The table below gives the surface energy and mean nearest-neighbour distance of 10 films with (110) faces that contain rhodium, calculated with PET-OMAD-S in UPET.

| crystal | crystal structure | film | surface energy (J/m²) | mean nearest-neighbour distance (Å) |
|---|---|---|---|---|
| PtRhPb4(110) | Cmme | 10.1 Å | 0.58 | 2.7682 |
| RhRe(110) | P4/mmm | 3.8 Å | 2.87 | 2.4891 |
| VRh8(110) | I4/mmm | 11.3 Å | 2.38 | 2.5762 |
| RhIr(110) | Pmmm | 4.4 Å | 2.33 | 2.5802 |
| TiRh2W(110) | P4/mmm | 9.8 Å | 2.55 | 2.5903 |
| AlRh(110) | CsCl type | 6.4 Å | 1.94 | 2.5381 |
| Rh(110) | fcc | 8.0 Å | 2.63 | 2.5634 |
| Al2PtRh(110) | P4/mmm | 4.4 Å | 1.46 | 2.5358 |
| TiAlCoRh(110) | P4mm | 4.2 Å | 1.82 | 2.4104 |
| PtRh(110) | P4/mmm | 5.8 Å | 2.34 | 2.6500 |

The surface energy ranges from 0.58 J/m² for PtRhPb4(110) to 2.87 J/m² for RhRe(110). No clear pattern links the mean nearest-neighbour distance to the surface energy in these data. Of the crystals listed, 3 contain platinum. Their mean surface energy is 1.46 J/m², compared with 2.36 J/m² for the others.